For 10 crystals that contain nickel, density and mean nearest-neighbour distance were calculated with SevenNet-0, using SevenNet. Unlike the other columns, mean atomic mass needs no calculation beyond the formula.

```
crystal	mean atomic mass (u)	density (g/cm³)	mean nearest-neighbour distance (Å)
La2AlNiO6 (P4/mmm)	45.95	6.702	2.060
Co2NiGe6 (P-3m1)	68.04	7.338	2.432
La2InNi2 (P4/mbm)	102.01	7.463	2.815
Ni4N (R-3m)	49.76	8.378	2.144
Ni3Pb2S2 (R-3m)	93.51	8.517	2.364
CrNi3 (I4/mmm)	57.02	8.579	2.488
Ni3Cu (Cmmm)	59.91	8.981	2.413
NiCu2 (Immm)	61.93	9.029	2.494
NiMo3 (Cu3Au type)	86.64	9.754	2.753
Ni2Pt (P-3m1)	104.16	13.572	2.503
```

A higher mean atomic mass is mostly found in crystals whose mean nearest-neighbour distance is larger. CrNi3 does not fit this trend. Its mean nearest-neighbour distance is larger than that of Ni3Pb2S2 (2.488 Å against 2.364 Å), yet its mean atomic mass is lower (57.02 u against 93.51 u). Of all crystals here, La2InNi2 has the largest mean nearest-neighbour distance and La2AlNiO6 the smallest. A similar mean nearest-neighbour distance need not mean a similar mean atomic mass. NiCu2 has 2.494 Å and 61.93 u, Ni2Pt has 2.503 Å and 104.16 u.